LDA calculations in VASP 6.6.1 gave the work function and density of states near the Fermi level listed here for 10 films that contain nickel. Structures come from an earlier relaxation with r2SCAN.

```
crystal          crystal structure    film  work function (eV)  DOS within 0.2 eV of the Fermi level (states/eV per atom)
Al3Ni2(11-20)                P-3m1   4.0 Å                 4.8                                                        0.7
NiCu5(100)                    C2/m   8.2 Å                 5.2                                                        0.4
NiPdGe2(010)                P2_1/m   7.0 Å                 4.8                                                        0.4
BeNi(110)                CsCl type   9.1 Å                 5.4                                                        0.4
Ni4Mo(100)                    I4/m  11.3 Å                 5.1                                                        1.0
NiH(110)                 rock salt  11.7 Å                 4.8                                                        0.5
InNiPdSb(100)               Pmn2_1   7.3 Å                 4.7                                                        0.4
Ti2NiIrSi2(100)             Pmn2_1   3.7 Å                 4.8                                                        1.0
TiNiGe2(010)                Pmn2_1  11.5 Å                 4.3                                                        0.6
ZnAl4Ni(100)                  I422  15.1 Å                 4.5                                                        0.4
```

The work function says little about the density of states near the Fermi level in this set of crystals. The largest work function belongs to BeNi(110) at 5.4 eV, the smallest work function to TiNiGe2(010) at 4.3 eV.